**Work function, maximum atomic spin moment and density of states near the Fermi level of films with (10-10) faces**

For 9 films with (10-10) faces, the work function, maximum atomic spin moment and density of states near the Fermi level given here were computed with PBE, using SIESTA. Structural relaxation was done separately, with PBEsol, prior to the calculations reported here.

\begin{tabular}{lrrrrr}
\hline
crystal & crystal structure & film & work function (eV) & max. spin moment of an atom (μB) & DOS within 0.2 eV of the Fermi level (states/eV per atom) \\
\hline
AlCo(10-10) & R-3m & 5.4 Å & 3.998 & 1.357 & 0.87 \\
Co2Cu(10-10) & P-3m1 & 10.7 Å & 4.198 & 1.864 & 0.85 \\
FeSb(10-10) & NiAs type & 13.7 Å & 4.384 & 1.883 & 1.12 \\
MnCoS2(10-10) & P-3m1 & 5.7 Å & 4.963 & 1.894 & 0.70 \\
CoPd(10-10) & R-3m & 5.3 Å & 4.426 & 2.031 & 1.13 \\
FeCo(10-10) & R-3m & 5.0 Å & 4.127 & 3.031 & 1.23 \\
FeNi(10-10) & R-3m & 5.0 Å & 4.171 & 3.054 & 1.04 \\
CrFeTe2(10-10) & P-3m1 & 13.9 Å & 4.359 & 3.274 & 0.75 \\
MnCrTe2(10-10) & P-3m1 & 3.5 Å & 4.247 & 4.122 & 0.66 \\
\hline
\end{tabular}

At 4.122 μB, the maximum atomic spin moment of MnCrTe2(10-10) is the largest listed, whereas that of AlCo(10-10), at 1.357 μB, is the smallest. Within this table there is no discernible connection between the density of states near the Fermi level and the maximum atomic spin moment. Averaged over the 5 crystals that contain cobalt, the maximum atomic spin moment is 2.035 μB, against 3.083 μB for the rest.